Here are 7 films that contain arsenic with their ionisation energy and minimum direct gap. These values come from PBE+D3 calculations run in CP2K.

```
crystal              crystal structure                    film  ionisation energy (eV)  minimum direct gap (eV)
BAsO4(100)                         I-4                   9.0 Å                   8.495                     2.94
Cd2As2O7(110)                     C2/m                   5.6 Å                   7.454                     2.03
Ga2In2AsPN2(11-20)                   –   8 Å, P at the surface                   5.248                     0.62
GaInAsN(11-20)                       –  8 Å, As at the surface                   5.080                     0.57
Ga2AsN(11-20)                      R3m                   7.3 Å                   4.896                     0.59
Ga2In2SbAsN2(11-20)                  –  8 Å, Sb at the surface                   4.837                     0.44
In3Sb2As(010)                     Imm2                  13.8 Å                   4.527                     0.27
```

The largest minimum direct gap in the table belongs to BAsO4(100) (2.94 eV). The smallest belongs to In3Sb2As(010) (0.27 eV). There is a general tendency for the ionisation energy to be higher when the minimum direct gap is larger, but it is a tendency, not a strict rule.

Compare Ga2AsN(11-20) with GaInAsN(11-20). Although Ga2AsN(11-20) has the larger minimum direct gap, 0.59 eV against 0.57 eV, its ionisation energy of 4.896 eV is lower than that of GaInAsN(11-20), 5.080 eV. Among the 4 crystals that contain indium, the mean minimum direct gap is 0.47 eV. The remaining crystals give 1.85 eV.